On the formation energy, volume per atom and density of crystals of space group Immm

For 11 crystals of space group Immm we list here the formation energy, volume per atom and density, which were obtained from calculations with MACE-MPA-0+D3(BJ), carried out in MACE.

| crystal | formation energy (eV/atom) | volume per atom (Å³) | density (g/cm³) |
|---|---|---|---|
| YIn4N5 | −0.2794 | 13.1 | 7.8 |
| YGa4N5 | −0.4430 | 10.6 | 6.8 |
| YAl4N5 | −1.2878 | 9.7 | 4.6 |
| Li2PdO2 | −1.5080 | 10.4 | 4.9 |
| SrCd2O3 | −1.7423 | 15.0 | 6.7 |
| K3Na2Cl5 | −2.1019 | 27.2 | 2.1 |
| HfSn3O8 | −2.3675 | 12.4 | 7.4 |
| SrMg2O3 | −2.9206 | 12.2 | 4.2 |
| Ti3SiO8 | −3.1052 | 9.8 | 4.2 |
| Sc2TaNbO8 | −3.2698 | 12.0 | 5.7 |
| Hf3TiO8 | −3.6047 | 12.0 | 8.2 |

- As far as this set of crystals is concerned, the volume per atom gives no clear indication of the density.
- If the mean atomic mass is expressed in u and the volume per atom in Å³, the density in g/cm³ is their quotient multiplied by 1.6605.
- Among these crystals the density is highest for Hf3TiO8, at 8.2 g/cm³, and lowest for K3Na2Cl5, at 2.1 g/cm³.